Table: effective electron mass and band gap for crystals that contain scandium

Below are the effective electron mass and band gap of 11 crystals that contain scandium. None of these numbers comes from experiment. They were all calculated in VASP 6.6.1 at the SCAN level. A note on structures. These were relaxed with PBE before the calculations here.

| crystal | electron mass (mₑ) | band gap (eV) |
|---|---|---|
| ScGaF6 (R-3) | 1.0 | 7.03 |
| LuScTa2O8 (P2) | 1.8 | 4.54 |
| YScAl2O6 (R32) | 3.1 | 4.50 |
| Sr2ScTaO6 (C2/m) | 0.7 | 3.82 |
| ScInO3 (R32) | 0.4 | 3.25 |
| ScInO3 (R3c) | 0.4 | 3.16 |
| ScAlSb2 (R3m) | 0.7 | 1.06 |
| YScAlN3 (C2/m) | 0.3 | 0.79 |
| ScInN2 (P4/mmm) | 0.1 | 0.73 |
| Y3Sc3GaN7 (R3m) | 0.3 | 0.68 |
| YSc2N3 (P-3m1) | 0.2 | 0.37 |

Which crystal has the largest effective electron mass? It is YScAl2O6, at 3.1 mₑ. The smallest belongs to ScInN2, at 0.1 mₑ. There is a trend here. As the band gap goes up, the effective electron mass tends to go up too. Expect some exceptions. Here is a case that breaks the rule. ScGaF6 has a band gap of 7.03 eV, YScAl2O6 one of 4.50 eV. So the band gap is larger for ScGaF6. Its effective electron mass is 1.0 mₑ, though, and that is smaller than 3.1 mₑ for YScAl2O6. Look at the 4 crystals that contain nitrogen. On average their effective electron mass is 0.2 mₑ. For all the others it is 1.2 mₑ.